We list 9 point defects in crystals that contain carbon in the table below. Each row shows the distance to the site's neighbours and density of states near the Fermi level of one crystal. These values were computed with PBE in GPAW 26.7.0.

| crystal | crystal structure | defect | mean distance to neighbours (Å) | DOS within 0.4 eV of the Fermi level (states/eV per atom) |
|---|---|---|---|---|
| Ti8C5 | R-3m | 5% P | 2.32 | 0.5 |
| BaHfCCl | R3m | 25% Sr | 2.77 | 0.4 |
| TiTaWC3 | I4mm | Zr-doped, cell of 30 atoms | 2.25 | 0.3 |
| Ti2AlW2C3 | P3m1 | 16.7% Ge | 2.95 | 0.3 |
| Si3Ge4Sn3C2 | Pmm2 | 25% As | 2.57 | 0.3 |
| YCI | – | Br-doped, sheet, cell of 24 atoms | 2.96 | 0.2 |
| Ge3C2 | Cm | 12.5% B | 1.86 | 0.2 |
| Si3Ge4C | Pm | 6.25% Sb | 2.60 | 0.2 |
| Si2GeC | P3m1 | Sb-doped, cell of 36 atoms | 2.51 | 0.2 |

Sorting these crystals by distance to the site's neighbours gives no clear pattern in the density of states near the Fermi level. The largest distance to the site's neighbours belongs to Br-doped YCI. The smallest distance to the site's neighbours belongs to Ge3C2 with 12.5% B.